This entry records the bulk modulus, mean nearest-neighbour distance and maximum zone-centre phonon frequency without LO shift of 14 crystals that contain nickel. The values came from PET-OMat-S calculations run in UPET.

<table>
<tr><th>crystal</th><th>structure</th><th>bulk modulus (GPa)</th><th>mean nearest-neighbour distance (Å)</th><th>max. phonon at Γ, no LO shift (cm⁻¹)</th></tr>
<tr><td>FeNiB</td><td>Ima2</td><td>239.2</td><td>2.135</td><td>502</td></tr>
<tr><td>CoNi2Pt</td><td>R3m</td><td>205.6</td><td>2.506</td><td>276</td></tr>
<tr><td>Co3NiCu</td><td>Imm2</td><td>181.8</td><td>2.447</td><td>260</td></tr>
<tr><td>Co2NiPd</td><td>P4/mmm</td><td>172.8</td><td>2.516</td><td>236</td></tr>
<tr><td>Al5CoNi2Rh2</td><td>C2/m</td><td>170.0</td><td>2.504</td><td>358</td></tr>
<tr><td>Fe9Co5Ni2</td><td>P4/mmm</td><td>169.1</td><td>2.458</td><td>294</td></tr>
<tr><td>Al3Ni2Rh</td><td>P4/mmm</td><td>167.6</td><td>2.522</td><td>359</td></tr>
<tr><td>Al4Ni2AgRu</td><td>R-3m</td><td>148.1</td><td>2.529</td><td>317</td></tr>
<tr><td>Ni2AuSn</td><td>P4/mmm</td><td>144.9</td><td>2.707</td><td>207</td></tr>
<tr><td>Ni2PdRu2Si10</td><td>R3m</td><td>144.8</td><td>2.389</td><td>351</td></tr>
<tr><td>Ni8PI</td><td>P-4</td><td>143.8</td><td>2.215</td><td>438</td></tr>
<tr><td>NiCu2AuSn2</td><td>I4mm</td><td>101.0</td><td>2.589</td><td>217</td></tr>
<tr><td>SrLaNi2S6</td><td>Fm-3m</td><td>83.5</td><td>2.471</td><td>379</td></tr>
<tr><td>In4NiAu</td><td>P4/mmm</td><td>59.9</td><td>2.744</td><td>169</td></tr>
</table>

In most cases, a crystal with a larger mean nearest-neighbour distance showed a lower maximum zone-centre phonon frequency without LO shift. Al3Ni2Rh and Co3NiCu were one exception. Although Al3Ni2Rh had the larger mean nearest-neighbour distance (2.522 Å, against 2.447 Å for Co3NiCu), its maximum zone-centre phonon frequency without LO shift of 359 cm⁻¹ was higher than the 260 cm⁻¹ of Co3NiCu. Averaged over the 3 crystals that contain gold, the maximum zone-centre phonon frequency without LO shift was 198 cm⁻¹, against 343 cm⁻¹ for the rest. The maximum zone-centre phonon frequency without LO shift ranged from 169 cm⁻¹ for In4NiAu up to 502 cm⁻¹ for FeNiB.